# Lattice parameter a, formation energy, Drude plasma energy and product of resistivity and mean free path for crystals of space group P-6m2 that contain nitrogen

Listed below are 6 crystals of space group P-6m2 that contain nitrogen. For each, the lattice parameter a, formation energy, Drude plasma energy and product of resistivity and mean free path were calculated with PBE, using VASP 6.6.1.

| crystal | a (Å) | formation energy (eV/atom) | Drude plasma energy (eV) | resistivity × mean free path (×10⁻¹⁶ Ω m²) |
|---|---|---|---|---|
| ZrRuN2 | 3.143 | -0.184 | 3.78 | 11.199 |
| ZrTiN2 | 3.077 | -1.616 | 4.31 | 14.363 |
| Ti2TaN3 | 2.927 | -1.324 | 3.18 | 13.931 |
| TaW2N3 | 2.903 | -0.419 | 5.83 | 8.243 |
| W2MoN3 | 2.874 | -0.182 | 6.71 | 6.495 |
| CrW2N3 | 2.861 | -0.239 | 3.91 | 10.327 |

As a rule, a larger product of resistivity and mean free path comes with a lower Drude plasma energy. The trend is clear but not strict. ZrTiN2 and ZrRuN2 go against this tendency. ZrTiN2 has the larger product of resistivity and mean free path of the two (14.363 ×10⁻¹⁶ Ω m² against 11.199 ×10⁻¹⁶ Ω m²). Yet its Drude plasma energy is higher (4.31 eV against 3.78 eV). The Drude plasma energy ranges from 3.18 eV for Ti2TaN3 to 6.71 eV for W2MoN3. A mean Drude plasma energy of 5.48 eV holds for the 3 crystals that contain tungsten. The remaining crystals give a mean of 3.76 eV.